The table lists the band gap and mean nearest-neighbour distance of 11 sheets that contain antimony. All values were calculated with PBEsol in Quantum ESPRESSO 7.5.

```
crystal	band gap (eV)	mean nearest-neighbour distance (Å)
Ge3Sb2O9	4.1	1.78
BiSb3S4O2	1.7	2.32
Bi3SbS4O2	1.7	2.36
BiSbS2O	1.7	2.34
BiSbTe2S	1.1	2.91
SbAsTe2S	0.9	2.78
Sb4Te4SeS	0.8	2.88
BiSbTe3	0.8	3.01
BiSb3Te5Se	0.7	2.95
PbSb2Te4	0.7	3.06
GaSb3Te5Se	0.2	2.83
```

The mean nearest-neighbour distance ranged from 1.78 Å for Ge3Sb2O9 to 3.06 Å for PbSb2Te4. A larger mean nearest-neighbour distance tended to go with a smaller band gap in this table. BiSbTe3 and GaSb3Te5Se did not fit this. The mean nearest-neighbour distance of BiSbTe3 was larger (3.01 Å against 2.83 Å), but its band gap, 0.8 eV, was larger than the 0.2 eV of GaSb3Te5Se.